Calculations with optB88-vdW, carried out in SIESTA 5.4.2, provided the densities of states near the Fermi level of the 12 crystals of four elements given in the table. The geometries were not relaxed in these calculations but had been optimized earlier with PBE. The mean atomic mass is not a calculated quantity. It follows directly from the chemical formula.

| crystal | DOS within 0.2 eV of the Fermi level (states/eV per atom) | mean atomic mass (u) |
|---|---|---|
| Sr2AgAuP2 (P-6m2) | 0.027 | 90.34 |
| CoNiSiGe (P2_1/m) | 0.428 | 54.59 |
| ZrHf2TiN4 (P2/m) | 0.392 | 69.01 |
| Y4MgScRh2 (R-3m) | 0.916 | 78.84 |
| Y4MgScOs2 (R-3m) | 0.834 | 100.67 |
| AlInCoRu (P4mm) | 0.735 | 75.45 |
| ZrInCuBi (P4/nmm) | 0.448 | 119.64 |
| Cs3NbAl2B3 (P-62m) | 1.023 | 64.23 |
| Sc2CoMoO6 (C2/m) | 0.597 | 34.08 |
| Sr2ZrRuO6 (I4/m) | 0.277 | 46.35 |
| Ti4Cr2CN (P-3m1) | 0.631 | 40.18 |
| LuAuPF (R3m) | 0.288 | 105.48 |

A systematic dependence of the mean atomic mass on the density of states near the Fermi level cannot be identified from these data. Of the crystals listed, Cs3NbAl2B3 has the highest density of states near the Fermi level (1.023 states/eV per atom) and Sr2AgAuP2 the lowest density of states near the Fermi level (0.027 states/eV per atom). The mean density of states near the Fermi level amounts to 0.782 states/eV per atom for the 3 crystals that contain scandium and to 0.472 states/eV per atom for all other crystals in the table.